Change in volume per atom and substitution energy across point defects in crystals that contain tungsten

Table entries give the change in volume per atom and substitution energy for 6 point defects in crystals that contain tungsten. These values come from PBE calculations carried out in CP2K 2026.2.

| crystal | crystal structure | defect | change in volume (%) | substitution energy (eV) |
|---|---|---|---|---|
| Ba2MgWO6 | Fm-3m | Sb-doped, cell of 40 atoms | 3.8 | 6.5 |
| WO3 | P4/ncc | Nb-doped, cell of 32 atoms | 2.3 | 0.9 |
| Al10WMo | P312 | Sn-doped, cell of 36 atoms | 1.6 | 1.4 |
| TaWSi4 | C2/m | Zr-doped, cell of 36 atoms | 1.1 | 0.3 |
| K2WCl6 | Fm-3m | Rb-doped, cell of 36 atoms | 0.8 | -0.1 |
| W3Si5Ge | Cm | Ga-doped, cell of 27 atoms | 0.6 | 0.4 |

The substitution energy ranges from -0.1 eV for Rb-doped K2WCl6 to 6.5 eV for Sb-doped Ba2MgWO6. The table shows a tendency for the change in volume per atom to grow as the substitution energy grows. The tendency does not hold for Sn-doped Al10WMo and Nb-doped WO3. Of the two, Sn-doped Al10WMo has the higher substitution energy, at 1.4 eV compared with 0.9 eV. Its change in volume per atom, however, is smaller: 1.6 % compared with 2.3 %.

Only neutral defects are considered. The energies assume that atoms are exchanged with the pure elements.